The values in this table are density and mean nearest-neighbour distance for 9 crystals that contain lead, calculated in UPET at the PET-OMAD-S level. Unlike the other columns, the mean atomic mass does not depend on the calculations. It is given by the formula.

\begin{tabular}{lrrrr}
\hline
crystal & structure & mean atomic mass (u) & density (g/cm³) & mean nearest-neighbour distance (Å) \\
\hline
ZnCd2PbSe4 & P3m1 & 102 & 5.88 & 2.5971 \\
SrCaPb6 & P4/mmm & 171 & 9.65 & 3.4280 \\
Si3Ge4Pb & Pmm2 & 73 & 5.17 & 2.4359 \\
ScTaGe3Pb & C2 & 108 & 9.78 & 2.7604 \\
Na2Li4HgPb & P4/mmm & 60 & 4.90 & 2.9728 \\
Cs2Pb2Br3Cl3 & P-4m2 & 103 & 4.48 & 3.0864 \\
BaPb3Te4 & Pm-3m & 159 & 7.36 & 3.2953 \\
Sr3PbO & Pm-3m & 97 & 6.03 & 2.7700 \\
Sn3PbSe4 & Pm-3m & 110 & 6.80 & 2.9943 \\
\hline
\end{tabular}

In most cases, a crystal whose density is higher also has a mean atomic mass that is higher. Si3Ge4Pb and Cs2Pb2Br3Cl3 are a case where the trend breaks. Although Si3Ge4Pb has the higher density, at 5.17 g/cm³ versus 4.48 g/cm³, its mean atomic mass is lower, at 73 u versus 103 u. The volume per atom explains why Cs2Pb2Br3Cl3 is less dense than Si3Ge4Pb despite its heavier atoms. In Cs2Pb2Br3Cl3 it is 38.05 Å³, in Si3Ge4Pb it is 23.35 Å³, and density is mean atomic mass divided by that volume. ScTaGe3Pb has the highest density, at 9.78 g/cm³, while Cs2Pb2Br3Cl3 has the lowest, at 4.48 g/cm³.